Calculated band gap and Young's modulus of crystals of three elements

The table below lists the band gap and Young's modulus of 10 crystals of three elements. All values were calculated with LDA in CP2K 2026.2.

```
crystal   structure  band gap (eV)  Young's modulus (GPa)
Al3GaO6          R3          4.945                    361
Ca3MgO4      P4/mmm          3.640                    221
GaBP2          P3m1          0.245                    207
Al3AsP2        Imm2          1.386                    119
CrMoS4        P-6m2          0.174                    114
Al2InP3       I-4m2          1.444                    110
Al2InAs3      I-4m2          1.078                     94
SnPb3S4        Cmmm          0.000                     92
ZrTiS6           Pm          0.381                     69
SiSnPb         C2/m          0.000                     40
```

On the whole, the band gap increased with the Young's modulus, so that crystals with a higher Young's modulus mostly had a larger band gap. This did not hold for GaBP2 and Al2InP3. The Young's modulus of GaBP2, 207 GPa, exceeded that of Al2InP3, 110 GPa, but the band gap of GaBP2 was smaller, at 0.245 eV against 1.444 eV. Another exception involved CrMoS4 and Al2InAs3. Although CrMoS4 had the higher Young's modulus, at 114 GPa against 94 GPa for Al2InAs3, its band gap of 0.174 eV was smaller than the 1.078 eV found for Al2InAs3. Of the crystals in the table, Al3GaO6 had the highest Young's modulus, at 361 GPa, and SiSnPb the lowest, at 40 GPa.